**Elemental crystals: maximum zone-centre phonon frequency without LO shift, density and volume per atom**

The table below gives the maximum zone-centre phonon frequency without LO shift, density and volume per atom for 14 elemental crystals. All numbers come from MACE-MPA-0 calculations run in MACE 0.3.16.

| crystal | structure | max. phonon at Γ, no LO shift (cm⁻¹) | density (g/cm³) | volume per atom (Å³) |
|---|---|---|---|---|
| Co | P6_3/mmc | 239.94 | 9.0 | 10.887 |
| Si | I4_1/amd | 255.94 | 3.1 | 15.177 |
| Al | hcp | 233.99 | 2.7 | 16.458 |
| Al | P6_3/mmc | 245.37 | 2.7 | 16.463 |
| Ti | hcp | 115.37 | 4.6 | 17.277 |
| Au | R-3m | 113.58 | 18.1 | 18.090 |
| Au | hcp | 128.96 | 18.1 | 18.092 |
| Cd | hcp | 84.66 | 8.1 | 22.995 |
| Ge | diamond | 274.00 | 5.2 | 23.384 |
| Sn | hcp | 80.22 | 7.2 | 27.470 |
| In | I4_1/amd | 108.67 | 6.8 | 28.193 |
| Sn | I4_1/amd | 109.27 | 6.9 | 28.435 |
| La | P6_3/mmc | 75.00 | 6.2 | 37.010 |
| Pb | diamond | 95.77 | 8.1 | 42.535 |

The columns for volume per atom and maximum zone-centre phonon frequency without LO shift show a trend. The maximum zone-centre phonon frequency without LO shift mostly decreases as the volume per atom increases. The trend does not hold for Ge and Al (hcp). Ge has a volume per atom of 23.384 Å³, while Al (hcp) has 16.458 Å³. However, Ge has a maximum zone-centre phonon frequency without LO shift of 274.00 cm⁻¹, which is higher than the 233.99 cm⁻¹ of Al (hcp).

The tendency also fails for Sn (I4_1/amd) and Cd. Sn (I4_1/amd) has a volume per atom of 28.435 Å³, while Cd has 22.995 Å³. So Sn (I4_1/amd) has the larger volume per atom. Its maximum zone-centre phonon frequency without LO shift is higher, though, with 109.27 cm⁻¹ against 84.66 cm⁻¹ for Cd. Cd and Ge have nearly the same volume per atom, 22.995 Å³ and 23.384 Å³. Their maximum zone-centre phonon frequency without LO shift, however, is clearly different: 84.66 cm⁻¹ against 274.00 cm⁻¹. Pb has a volume per atom of 42.535 Å³. This is the largest volume per atom in the table. Co has the smallest volume per atom, at 10.887 Å³.